Results for crystals that contain chromium: formation energy, maximum atomic spin moment and volume per atom

The table lists formation energy, maximum atomic spin moment and volume per atom for 10 crystals that contain chromium, calculated with PBE+U in VASP.

```
crystal             formation energy (eV/atom)  max. spin moment of an atom (μB)  volume per atom (Å³)
MnCrSbO6 (P4_2nm)                       −2.002                               3.1                 10.75
LiMn3CrO8 (R3m)                         −2.030                               3.2                 10.99
SrMnCrO4 (Pmmn)                         −2.518                               3.9                 13.35
MgCr4O7 (C2/c)                          −2.171                               3.0                 13.49
NaCrAg2F6 (P2_1/c)                      −2.346                               2.9                 14.00
YCrSnO5 (P-1)                           −2.466                               1.1                 15.42
K2CrAgF6 (Fm-3m)                        −2.739                               2.9                 16.44
SrCr2F10 (C2)                           −3.048                               2.0                 17.08
K3CrF6 (Fm-3m)                          −3.100                               2.9                 17.66
K2CrTlF6 (Fm-3m)                        −2.862                               2.9                 18.99
```

MnCrSbO6 has the highest formation energy, at −2.002 eV/atom. K3CrF6 has the lowest, at −3.100 eV/atom. A larger volume per atom mostly goes with a lower formation energy in this table. NaCrAg2F6 and SrMnCrO4 do not follow this tendency. NaCrAg2F6 has the larger volume per atom (14.00 Å³ against 13.35 Å³), but its formation energy is higher (−2.346 eV/atom against −2.518 eV/atom). Averaged over the 5 entries that contain oxygen, the formation energy is −2.237 eV/atom, compared with −2.819 eV/atom for the rest.